Here are 6 phosphorus-doped crystals with their change in volume per atom and distance to the site's neighbours. The values come from PET-OMat-S calculations run in UPET 0.3.1.

```
crystal,crystal structure,defect,change in volume (%),mean distance to neighbours (Å)
Zn2Ni3O8,P6_3mc,"P-doped, cell of 26 atoms",10.805,1.65
SiGe7,P3m1,"P-doped, cell of 32 atoms",0.284,2.48
Cd4Hg2Se5S,P3m1,"P-doped, cell of 36 atoms",-0.434,2.50
Cd6Te2SeS3,P3m1,"P-doped, cell of 36 atoms",-1.812,2.51
MgSe,rock salt,"P-doped, cell of 54 atoms",0.095,2.59
Na2Te,Pnma,"P-doped, cell of 24 atoms",-2.651,3.06
```

As a rule, though with exceptions, the distance to the site's neighbours is smaller where the change in volume per atom is larger. P-doped MgSe and P-doped Cd4Hg2Se5S go against this. P-doped MgSe has the larger change in volume per atom of the two (0.095 % against −0.434 %), yet its distance to the site's neighbours is larger: 2.59 Å against 2.50 Å. P-doped Na2Te has the largest distance to the site's neighbours in the table at 3.06 Å, and P-doped Zn2Ni3O8 the smallest at 1.65 Å.